Listed are 10 sheets that contain selenium with their band gap and electron affinity, all calculated with PBE+D3(BJ) as implemented in VASP 6.6.1.

```
crystal,form,band gap (eV),electron affinity (eV)
SnSe,single layer,0.9,3.502
InSe,"turned 180°, Se over Se",1.2,4.527
HfPt2Se6,2 layers,0.6,4.637
BiSbTeSe2,"turned 180°, Se over Sb",0.6,4.684
BiSb3Te2Se4,2 layers,0.5,4.712
Sb4Se3S3,3 layers,0.2,4.982
ZrHf2Se6,2 layers,0.3,5.104
ZrSeS,"turned 180°, S over S",0.6,5.217
Zr3HfSe8,3 layers,0.3,5.236
Hf2SnSe3S3,single layer,0.4,5.447
```

The band gap ranges from 0.2 eV for Sb4Se3S3 to 1.2 eV for InSe. As a rule, though not strictly, the electron affinity falls as the band gap rises in this table. Compare Hf2SnSe3S3 with Sb4Se3S3: the band gap is 0.4 eV against 0.2 eV, while the electron affinity is 5.447 eV against 4.982 eV, so the electron affinity of Hf2SnSe3S3 is larger despite its larger band gap. Another counterexample comes from ZrSeS, whose band gap (0.6 eV) is larger than that of BiSb3Te2Se4 (0.5 eV). Its electron affinity, however, is larger, at 5.217 eV versus 4.712 eV for BiSb3Te2Se4. Averaged over the 4 crystals that contain hafnium, the band gap is 0.4 eV, compared with 0.7 eV for the rest.